## Crystals that contain chromium: formation energy and maximum atomic spin moment

We calculated the formation energy and maximum atomic spin moment of 12 crystals that contain chromium. The method was PBE, and the program was SIESTA.

| crystal | formation energy (eV/atom) | max. spin moment of an atom (μB) |
|---|---|---|
| TiCrB (P-62m) | -0.47 | 0.98 |
| TiCr2Mo3N6 (P-31m) | -0.87 | 1.35 |
| RbYCr2O6 (P4/mmm) | -2.30 | 1.89 |
| CrW3Mo2N6 (C2/m) | -0.54 | 2.12 |
| Zr3CrN4 (R-3m) | -1.64 | 2.12 |
| Cr2NiO4 (Imma) | -1.67 | 2.64 |
| HfTa3Cr2N6 (Pmm2) | -1.14 | 2.72 |
| Ti6CrGeC4 (P-6m2) | -0.72 | 2.76 |
| CaCrCl5 (C2/c) | -1.83 | 2.81 |
| Hf2CrMoN4 (P4mm) | -1.20 | 2.84 |
| Zn2Cr3AlS8 (R-3m) | -0.91 | 3.04 |
| MgCr4CuSe8 (F-43m) | -0.60 | 3.14 |

Of all crystals listed, MgCr4CuSe8 has the largest maximum atomic spin moment (3.14 μB). TiCrB has the smallest maximum atomic spin moment (0.98 μB). Knowing the maximum atomic spin moment of a crystal in this table does not help predict its formation energy. 3 crystals in the table contain titanium. Their mean maximum atomic spin moment is 1.70 μB. The remaining crystals average 2.59 μB.